This entry collects defect formation energy and maximum shift of a host atom of 9 point defects in crystals that contain zinc, each obtained with PBE in the unnamed code.

| crystal | crystal structure | defect | defect formation energy (eV) | max. shift of a host atom (Å) |
|---|---|---|---|---|
| Ca3ZnCu2O6 | P2/m | H interstitial, cell of 25 atoms | 0.063 | 0.85 |
| Zn4SiGeO8 | I-4 | O interstitial, cell of 43 atoms | 1.948 | 0.75 |
| ZnHgO2 | P3m1 | O vacancy (4-fold site), cell of 35 atoms | 2.160 | 0.60 |
| ZnCdCu2F8 | Cccm | Cu vacancy (site 1 of 2), cell of 23 atoms | 4.311 | 0.53 |
| ZnCdO2 | Cm | Zn vacancy, +3% biaxial strain in the (10-10) plane, cell of 35 atoms | 5.051 | 0.49 |
| Zn2GeSnN4 | Pc | N vacancy (site 4 of 4), cell of 31 atoms | 1.854 | 0.25 |
| ZnCr2O4 | I4_1/amd | Cr vacancy, cell of 27 atoms | 4.059 | 0.25 |
| Zn3Ag3Ge2 | Pmm2 | Ag vacancy (site 1 of 2), cell of 31 atoms | 0.281 | 0.14 |
| Mg2Zn5O7 | R3m | Zn-on-Mg antisite (site 1 of 2), cell of 42 atoms | 2.307 | 0.04 |

Knowing the defect formation energy of a crystal here says little about its maximum shift of a host atom. The maximum shifts of a host atom span 0.04 Å (the Zn-on-Mg antisite in Mg2Zn5O7) to 0.85 Å (the H interstitial in Ca3ZnCu2O6). Each defect is neutral, and atoms that are added or removed are exchanged with the pure elements.